### Table of mean nearest-neighbour distance and formation energy: crystals that contain antimony

Using VASP 6.6.1 at the revPBE+D3(BJ) level, I obtained the mean nearest-neighbour distance and formation energy of 7 crystals that contain antimony, as listed below. The column of mean atomic mass needs no calculation, since the formula determines it.

```
crystal,mean nearest-neighbour distance (Å),formation energy (eV/atom),mean atomic mass (u)
In3Sb2As (Imm2),2.704,-0.023,110.5
In2SbAs (R3m),2.687,-0.034,106.6
In2BSb3 (P-3m1),2.883,0.315,101.0
Ga3Sb2As (Imm2),2.518,-0.125,87.9
Ga2SbAs (R3m),2.501,-0.144,84.0
Al3Sb2As (Imm2),2.518,-0.104,66.6
Al2SbAs (R3m),2.500,-0.142,62.7
```

Among these crystals, the mean nearest-neighbour distance of In2BSb3 is largest, at 2.883 Å, while that of Al2SbAs is smallest, at 2.500 Å. In most cases, the crystal with the larger mean nearest-neighbour distance also has the higher formation energy. Not every pair follows this. For Ga2SbAs the mean nearest-neighbour distance is 2.501 Å and for Al2SbAs it is 2.500 Å, so Ga2SbAs has the larger mean nearest-neighbour distance, yet the formation energy of Ga2SbAs, -0.144 eV/atom, is lower than that of Al2SbAs, -0.142 eV/atom. I find a steady rise in the mean nearest-neighbour distance as one element is replaced by the next heavier one in its group: Al2SbAs 2.500 Å, Ga2SbAs 2.501 Å, In2SbAs 2.687 Å.